## Calculated Fermi velocity and density of states near the Fermi level for crystals that contain nickel

For 14 crystals that contain nickel, the table reports the Fermi velocity and density of states near the Fermi level. These are calculated values: FLEUR was used with revPBE throughout. The geometries were not relaxed with the method used for the values here, but with PBEsol. The mean atomic mass in the table is not a result of the calculations. It follows directly from the chemical formula.

| crystal | structure | mean Fermi velocity (×10⁵ m/s) | mean atomic mass (u) | DOS within 0.2 eV of the Fermi level (states/eV per atom) |
|---|---|---|---|---|
| Ni3Pd | Cmmm | 2.48 | 70.62 | 1.57 |
| Hf2Ni | antifluorite | 2.61 | 138.56 | 1.54 |
| NiCuPt | P3m1 | 3.19 | 105.77 | 1.16 |
| Fe2Ni | antifluorite | 2.71 | 56.79 | 1.08 |
| FeNiPdPt | Pmmm | 3.24 | 104.01 | 0.82 |
| FeCoNiPt | Pmmm | 3.75 | 92.14 | 0.66 |
| Fe2NiPt | Pmmm | 4.30 | 91.37 | 0.60 |
| InNiSi | I4mm | 7.73 | 67.20 | 0.53 |
| NiPtSi | half-Heusler | 5.58 | 93.95 | 0.51 |
| NiPtSi | I-4m2 | 5.72 | 93.95 | 0.50 |
| InNiCu | I4mm | 6.96 | 79.02 | 0.48 |
| Ga2NiPt | P4/mmm | 6.49 | 98.30 | 0.45 |
| AlNiCu | I4mm | 6.57 | 49.74 | 0.45 |
| In2NiAg | Heusler | 10.06 | 99.05 | 0.27 |

The Fermi velocity ranges from 2.48 ×10⁵ m/s for Ni3Pd to 10.06 ×10⁵ m/s for In2NiAg. As a general tendency, the Fermi velocity is lower where the density of states near the Fermi level is higher.

InNiSi and Ga2NiPt go against this tendency. The density of states near the Fermi level of InNiSi (0.53 states/eV per atom) is higher than that of Ga2NiPt (0.45 states/eV per atom), yet its Fermi velocity (7.73 ×10⁵ m/s) is higher than the Fermi velocity of Ga2NiPt (6.49 ×10⁵ m/s). For the 3 crystals in the table that contain indium, the Fermi velocity averages 8.25 ×10⁵ m/s, while the remaining crystals average 4.24 ×10⁵ m/s.